Crystals that contain titanium, volume per atom and elastic constant C11

The table gives volume per atom and elastic constant C11 for 14 crystals that contain titanium, calculated with PET-OMat-S in UPET. Some of these crystals exist only on paper, and calculations like these do not tell whether all of them can be made.

```
crystal    structure  volume per atom (Å³)  C11 (GPa)
SrTiGa4       P6/mmm                 20.95     112.49
Ti3NbCu2      P4/mmm                 15.60     137.90
TiAl2Cu          R3m                 15.31     140.50
HfTiGe2         R-3m                 18.79     155.11
TiNb2C      P6_3/mmc                 15.38     167.86
Ti2CoPt       P4/mmm                 14.60     183.55
Ti2CuRh         P4mm                 14.71     184.93
Ti3Ta3Al2        R32                 17.13     197.97
Ti2Al5Co      P4/mmm                 14.89     210.07
Ti4BS2N        P-3m1                 12.74     276.53
ScTiAl2O6      P-3m1                 10.36     318.28
Ti2TaWN2        P4mm                 12.53     371.68
TiTaN2         P-3m1                 10.48     435.98
TiTa2C2         R-3m                 12.51     436.10
```

The volume per atom is largest for SrTiGa4 and smallest for ScTiAl2O6. Crystals with a higher elastic constant C11 mostly have a smaller volume per atom. The tendency fails for Ti3Ta3Al2 and TiAl2Cu: elastic constant C11 197.97 GPa against 140.50 GPa, volume per atom 17.13 Å³ against 15.31 Å³. The crystal with the higher elastic constant C11, Ti3Ta3Al2, has the larger volume per atom. Volume per atom values of 18.79 Å³ for HfTiGe2 and 15.60 Å³ for Ti3NbCu2 give another exception: the volume per atom of HfTiGe2 is larger, although its elastic constant C11 is higher (155.11 GPa against 137.90 GPa). Averaged over the 3 crystals that contain nitrogen, the volume per atom is 11.92 Å³, against 15.48 Å³ for the rest.